Table of distance to the site's neighbours and change in volume per atom for bromine-doped crystals

Using MACE and MACE-MPA-0, the distance to the site's neighbours and change in volume per atom were calculated for 8 bromine-doped crystals, as listed in the table below.

\begin{tabular}{lrrrr}
\hline
crystal & crystal structure & defect & mean distance to neighbours (Å) & change in volume (\%) \\
\hline
RbI & rock salt & Br-doped, cell of 32 atoms & 3.6120 & -1.19 \\
Li4PbSe2I2 & P4/mmm & Br-doped, cell of 36 atoms & 2.9496 & -1.09 \\
SrI2 & Pnma & Br-doped, cell of 24 atoms & 3.1309 & -0.84 \\
BaTe & CsCl type & Br-doped, cell of 32 atoms & 3.7653 & -0.12 \\
ZnCdSeS & P3m1 & Br-doped, cell of 32 atoms & 2.8011 & 0.15 \\
Cd2SeS & R3m & Br-doped, +0.5\% biaxial strain in the (0001) plane, cell of 28 atoms & 2.9249 & 1.33 \\
AlN & wurtzite & Br-doped, cell of 72 atoms & 2.3810 & 2.89 \\
C & diamond & Br-doped, cell of 54 atoms & 1.8508 & 4.99 \\
\hline
\end{tabular}

In general, where the change in volume per atom is larger, the distance to the site's neighbours is smaller, with some exceptions. It does not hold for Br-doped BaTe and Br-doped Li4PbSe2I2. Here the crystal with the larger change in volume per atom, Br-doped BaTe (-0.12 % against -1.09 %), is also the one whose distance to the site's neighbours is larger (3.7653 Å against 2.9496 Å). The largest change in volume per atom belongs to Br-doped C, and the smallest to Br-doped RbI. Averaged over the 3 crystals that contain iodine, the change in volume per atom is -1.04 %. For the rest it is 1.85 %.